Computed density of states near the Fermi level, outward shift of the neighbours, defect formation energy and maximum shift of a host atom of carbon vacancies in crystals that contain nitrogen

This table gives the density of states near the Fermi level, outward shift of the neighbours, defect formation energy and maximum shift of a host atom of 12 carbon vacancies in crystals that contain nitrogen. The values are results of calculations with PBEsol in the unnamed plane-wave code.

\begin{tabular}{lrrrrrr}
\hline
crystal & crystal structure & defect & DOS within 0.4 eV of the Fermi level (states/eV per atom) & mean outward shift of neighbours (Å) & defect formation energy (eV) & max. shift of a host atom (Å) \\
\hline
Ta3CN2 & R32 & C vacancy, cell of 23 atoms & 0.34 & 0.02 & 2.1 & 0.0 \\
Nb2WCN2 & P3m1 & C vacancy, cell of 23 atoms & 0.36 & 0.01 & 3.2 & 0.0 \\
Ti4C3N & R-3m & C vacancy (site 1 of 2), cell of 31 atoms & 0.27 & 0.07 & 1.1 & 0.1 \\
Hf3CN2 & Immm & C vacancy, cell of 29 atoms & 0.27 & 0.07 & 2.0 & 0.1 \\
Zr4Hf4C3N5 & Cm & C vacancy (next to 3 Hf and 3 Zr), cell of 31 atoms & 0.27 & 0.07 & 1.5 & 0.1 \\
Hf2Ti3C2N3 & R3m & C vacancy (site 2 of 2), cell of 39 atoms & 0.31 & 0.07 & 1.3 & 0.1 \\
HfTaCN & Cm & C vacancy (next to 1 Hf and 5 Ta), cell of 23 atoms & 0.34 & 0.05 & 1.7 & 0.1 \\
ZrHf2TiC2N2 & P4/mmm & C vacancy, cell of 31 atoms & 0.29 & 0.07 & 1.5 & 0.1 \\
Zr3HfCN3 & Amm2 & C vacancy, cell of 31 atoms & 0.30 & 0.07 & 1.8 & 0.1 \\
Ti3CN2 & Immm & C vacancy, cell of 29 atoms & 0.35 & 0.10 & 0.8 & 0.1 \\
Zr2CN & Pmmm & C vacancy, +3\% biaxial strain in the (100) plane, cell of 31 atoms & 0.28 & 0.10 & 1.1 & 0.1 \\
HfTi2CN2 & Imm2 & C vacancy, cell of 29 atoms & 0.35 & 0.10 & 1.3 & 0.1 \\
\hline
\end{tabular}

Of all entries, the C vacancy in Nb2WCN2 has the highest defect formation energy (3.2 eV). At the other end stands the C vacancy in Ti3CN2, with 0.8 eV. The outward shift of the neighbours and the defect formation energy tend to move in opposite directions. Where the outward shift of the neighbours is larger, the defect formation energy is mostly lower. Not every pair follows this. The C vacancy in Hf3CN2 has an outward shift of the neighbours of 0.07 Å, and the C vacancy in HfTaCN one of 0.05 Å. The defect formation energy of the C vacancy in Hf3CN2 is higher, however, at 2.0 eV compared with 1.7 eV. On average, the defect formation energy is 1.2 eV for the 5 crystals that contain titanium, and 1.9 eV for the rest.

Here the defects carry no charge. Their energies are referenced to the pure elements, with which atoms are exchanged.